Using PBE in Quantum ESPRESSO 7.5, the transverse speed of sound, elastic constant C33 and shear modulus were calculated for 10 crystals of two elements, and these values make up the table below.

\begin{tabular}{lrrrr}
\hline
crystal & structure & transverse speed of sound (km/s) & C33 (GPa) & shear modulus (GPa) \\
\hline
SiC & P6\_3mc & 7.6 & 533 & 185.77 \\
TiO2 & P4\_2/mnm & 5.1 & 477 & 109.23 \\
TiB2 & P6/mmm & 7.6 & 453 & 258.06 \\
MnIr & P4/mmm & 3.4 & 447 & 185.23 \\
TiMo2 & I4/mmm & 3.2 & 317 & 86.58 \\
AgMo3 & P4/mmm & 2.4 & 209 & 59.51 \\
Si7Pb & I-42m & 3.7 & 125 & 50.61 \\
GaF3 & R-3c & 3.2 & 120 & 42.66 \\
CdTe & wurtzite & 1.5 & 62 & 13.02 \\
GeS & R3m & 2.5 & 32 & 25.98 \\
\hline
\end{tabular}

There is a tendency in the table for a higher elastic constant C33 to go together with a higher shear modulus, even if not every crystal fits it. An example that breaks the trend is SiC, whose elastic constant C33 of 533 GPa is higher than the 453 GPa of TiB2, but whose shear modulus of 185.77 GPa is lower than the 258.06 GPa of TiB2.